The workflow computed bulk modulus and elastic constant C11 for 9 crystals that contain mercury. It used MACE-MPA-0 as the method and MACE as the program. The results are collected in the following table.

| crystal | structure | bulk modulus (GPa) | C11 (GPa) |
|---|---|---|---|
| HgSe | zinc blende | 40 | 49 |
| Hg4TeSe2S | P3m1 | 39 | 58 |
| ZnHgTeS | P-4m2 | 44 | 68 |
| MgHg3S3O | P3m1 | 55 | 70 |
| MnCuHg2 | P4/mmm | 83 | 99 |
| Zn2BeHgS4 | P3m1 | 68 | 102 |
| HgPt2S3 | P-3m1 | 55 | 120 |
| MgHgSi2S6 | R3 | 67 | 167 |
| ZrHgSeO2 | P4/mmm | 90 | 308 |

As a rule, the elastic constant C11 is higher in crystals whose bulk modulus is higher. The tendency does not hold for every pair. For MnCuHg2, the bulk modulus is higher than for HgPt2S3 (83 GPa and 55 GPa), but the elastic constant C11 is lower (99 GPa and 120 GPa). The elastic constant C11 is highest for ZrHgSeO2 (308 GPa) and lowest for HgSe (49 GPa).